Here we have 11 crystals that contain indium, and the table gives their mean nearest-neighbour distance, formation energy and effective electron mass as we calculate them with LDA in CP2K 2026.2.

```
crystal            mean nearest-neighbour distance (Å)  formation energy (eV/atom)  electron mass (mₑ)
AlInCu2O4 (R-3m)                                1.8830                     -1.7047                0.53
Sc3Ga2InN6 (C2)                                 2.1525                     -1.2585                0.51
InF3 (ReO3 type)                                2.0568                     -2.5750                0.41
Al2GaInO6 (Cm)                                  1.8396                     -2.5962                0.29
ScAl2In2N5 (R3m)                                1.9637                     -1.0775                0.22
AlIn3O6 (R3)                                    1.9809                     -2.1596                0.21
Sc2GaIn2N5 (Imm2)                               2.1894                     -0.9633                0.17
GaInS2 (P-3m1)                                  2.4135                     -0.6694                0.15
In2CdS4 (spinel)                                2.5392                     -0.7324                0.10
AlGa2In2P5 (R3m)                                2.3745                     -0.3534                0.10
AlIn2SbP2 (I-4m2)                               2.5080                     -0.2389                0.06
```

Of all these crystals, AlIn2SbP2 shows the smallest effective electron mass at 0.06 mₑ, while AlInCu2O4 reaches 0.53 mₑ, the largest effective electron mass here. If we compare any two crystals, the one with the higher formation energy most often has the smaller effective electron mass. Compare AlInCu2O4 with Al2GaInO6. With -1.7047 eV/atom against -2.5962 eV/atom, AlInCu2O4 has the higher formation energy, yet its effective electron mass of 0.53 mₑ comes out larger than the 0.29 mₑ we find for Al2GaInO6. These calculations do not tell us whether all of these crystals can be made, and some of them exist only on paper.